## Point defects in crystals that contain gallium compared by distance to the site's neighbours and change in volume per atom

What this table holds is the distance to the site's neighbours and change in volume per atom of 13 point defects in crystals that contain gallium. None of it is measured: every value comes from PBEsol calculations run in VASP.

\begin{tabular}{lrrrr}
\hline
crystal & crystal structure & defect & mean distance to neighbours (Å) & change in volume (\%) \\
\hline
ZnGaTlO4 & R3m & Fe-doped, cell of 28 atoms & 1.9450 & 0.8 \\
GaN & wurtzite & Mn-doped, cell of 36 atoms & 1.9608 & 0.1 \\
Al4GaN5 & Imm2 & 20\% C & 1.9966 & 2.8 \\
Ga3InN4 & R3m & 25\% C & 2.1128 & 1.4 \\
GaInSbN & P3m1 & 25\% Sn & 2.1222 & 4.1 \\
GaAgO2 & P6\_3/mmc & 25\% Sn & 2.1540 & 6.9 \\
GaIn3N4 & P3m1 & 25\% C & 2.1899 & 1.4 \\
Al3Ga2P5 & R3m & 16.7\% Si & 2.2804 & -0.7 \\
AlGaPN & Pmm2 & 12.5\% O & 2.2881 & -2.7 \\
GaIn4P5 & R3m & 20\% Si & 2.5081 & 1.5 \\
Ga4In2As3N3 & Cm & 11.1\% S & 2.5124 & -0.4 \\
GaAgSe2 & I-42d & 25\% Sb & 2.6363 & 5.0 \\
GaIn2AsP2 & P3m1 & Pb-doped, cell of 36 atoms & 2.6768 & 1.3 \\
\hline
\end{tabular}

Of all the crystals here, the distance to the site's neighbours is largest for Pb-doped GaIn2AsP2 (2.6768 Å) and smallest for Fe-doped ZnGaTlO4 (1.9450 Å). Knowing the distance to the site's neighbours of a crystal here doesn't tell you much about its change in volume per atom, since the two aren't related in any obvious way. Averaged over the 4 crystals that contain phosphorus, the distance to the site's neighbours is 2.4384 Å. For the remaining ones it is 2.1811 Å.